A table of computed mean nearest-neighbour distance and layer spacing for sheets that contain zinc

Using PBE+D3(BJ) in GPAW, we computed the mean nearest-neighbour distance and layer spacing of 6 sheets that contain zinc. The table summarizes these results.

| crystal | form | mean nearest-neighbour distance (Å) | layer spacing (Å) |
|---|---|---|---|
| ZnPbTeSe | 2 layers | 2.6928 | 7.998 |
| ZnPbSe2 | 4 layers | 2.5918 | 7.904 |
| ZnGeBr6 | 2 layers | 2.5254 | 6.187 |
| Zn2PBr | parallel, Br over Zn | 2.3635 | 6.814 |
| Zn2PI | 3 layers | 2.4050 | 7.109 |
| ZnCl2 | 3 layers | 2.2879 | 5.430 |

- A larger mean nearest-neighbour distance usually goes with a larger layer spacing in this set.
- An exception appears for ZnGeBr6 and Zn2PBr. Their mean nearest-neighbour distances are 2.5254 Å and 2.3635 Å, so the mean nearest-neighbour distance of ZnGeBr6 is larger. Their layer spacings are 6.187 Å and 6.814 Å, so the layer spacing of ZnGeBr6 is smaller.
- At 2.6928 Å, ZnPbTeSe shows the largest mean nearest-neighbour distance of the set. ZnCl2 shows the smallest, with 2.2879 Å.